# Computed density and volume per atom for a set of crystals of space group Pmn2_1

Listed below are the density and volume per atom of 15 crystals of space group Pmn2_1, as calculated using PET-OMAD-S+D3(BJ) and the UPET code. The values of the mean atomic mass derive from the formula of each crystal, not from the calculations.

```
crystal,density (g/cm³),mean atomic mass (u),volume per atom (Å³)
ScNbO4,5.04,33.64,11.1
ScGaN2,4.81,35.67,12.3
TaVO5,5.82,44.56,12.7
InBAsP,5.31,57.88,18.1
WMoSe3S,8.35,91.46,18.2
Ag3PS4,5.13,60.35,19.5
GaAlP2,3.33,39.66,19.8
WMoTeSe3,8.99,107.38,19.8
WMoTe2SeS,8.83,107.67,20.3
SiGe2,4.54,57.78,21.1
WMoTe3S,8.94,115.77,21.5
GaInP2,4.65,61.62,22.0
AlInP2,3.82,50.94,22.2
GaInAs2,5.65,83.60,24.6
InAlSb2,5.23,96.33,30.6
```

In general, a higher density is accompanied by a higher mean atomic mass. Not all crystals follow this pattern. The density is higher for TaVO5 (5.82 g/cm³) than for GaInP2 (4.65 g/cm³), whereas the mean atomic mass of TaVO5 (44.56 u) is lower than that of GaInP2 (61.62 u). That GaInP2 is less dense than TaVO5 while having heavier atoms is explained by the volume per atom, which is 22.0 Å³ for GaInP2 against 12.7 Å³ for TaVO5. Because density is the mean atomic mass over the volume per atom, the larger volume fully accounts for the result. The mean density is 8.78 g/cm³ for the 4 crystals that contain molybdenum and 4.85 g/cm³ for the rest of the set. The highest density in the table is that of WMoTeSe3, at 8.99 g/cm³, whereas GaAlP2, at 3.33 g/cm³, has the lowest.